Using LAMMPS, we computed the maximum shift of a host atom and outward shift of the neighbours of 8 zinc vacancies in crystals that contain sulfur at the Stillinger-Weber level. The results are listed in the table.

```
crystal     crystal structure                                                                              defect  max. shift of a host atom (Å)  mean outward shift of neighbours (Å)
Zn3CdSeS3                P3m1  Zn vacancy (next to 4 S), +3% biaxial strain in the (0001) plane, cell of 31 atoms                           0.66                                -0.201
Zn5CdSe3S3               P3m1                                          Zn vacancy (site 3 of 5), cell of 35 atoms                           0.36                                -0.327
Zn3CdSe2S2               P3m1                                          Zn vacancy (site 1 of 3), cell of 31 atoms                           0.33                                -0.231
Zn4Cd4Te7S                 Cm                                          Zn vacancy (site 2 of 4), cell of 31 atoms                           0.31                                 0.029
ZnCd2TeSeS               Pmm2                                 Zn vacancy (next to 2 S and 2 Te), cell of 23 atoms                           0.30                                -0.091
Zn2TeS                    R3m                                 Zn vacancy (next to 3 S and 1 Te), cell of 27 atoms                           0.24                                 0.159
ZnHgSeS                   R3m                                                        Zn vacancy, cell of 27 atoms                           0.22                                 0.140
ZnCdSeS                   R3m                                                        Zn vacancy, cell of 27 atoms                           0.05                                 0.036
```

The maximum shift of a host atom ranges from 0.05 Å for the Zn vacancy in ZnCdSeS to 0.66 Å for the Zn vacancy in Zn3CdSeS3. In general, the maximum shift of a host atom decreases as the outward shift of the neighbours increases, so that a larger outward shift of the neighbours mostly goes with a smaller maximum shift of a host atom. For the Zn vacancy in Zn2TeS and the Zn vacancy in ZnCdSeS the trend is reversed: the Zn vacancy in Zn2TeS has the larger outward shift of the neighbours of the two (0.159 Å against 0.036 Å), while its maximum shift of a host atom is larger (0.24 Å against 0.05 Å).